For 6 crystals of space group I-4, Young's modulus, transverse speed of sound, Poisson's ratio and longitudinal speed of sound were calculated with PBE+D3(BJ) using CP2K. The results are tabulated below.

| crystal | Young's modulus (GPa) | transverse speed of sound (km/s) | Poisson's ratio | longitudinal speed of sound (km/s) |
|---|---|---|---|---|
| BPO4 | 147.9 | 4.83 | 0.135 | 7.44 |
| InTlTe5 | 37.1 | 1.52 | 0.216 | 2.53 |
| GaPO4 | 45.2 | 2.44 | 0.217 | 4.06 |
| AlGaIn2Sb4 | 64.4 | 2.19 | 0.272 | 3.92 |
| GaCu2BSe4 | 88.5 | 2.45 | 0.313 | 4.70 |
| LiIn2CuTe4 | 41.5 | 1.70 | 0.320 | 3.31 |

The Young's modulus and the longitudinal speed of sound largely follow each other: a higher Young's modulus usually comes with a higher longitudinal speed of sound. An exception: the Young's modulus of AlGaIn2Sb4 is higher than that of GaPO4 (64.4 GPa against 45.2 GPa), whereas its longitudinal speed of sound is lower (3.92 km/s against 4.06 km/s). The Young's modulus is highest for BPO4, at 147.9 GPa, and lowest for InTlTe5, at 37.1 GPa.

These results say nothing about whether each crystal can be made, and some of them exist only as calculated structures.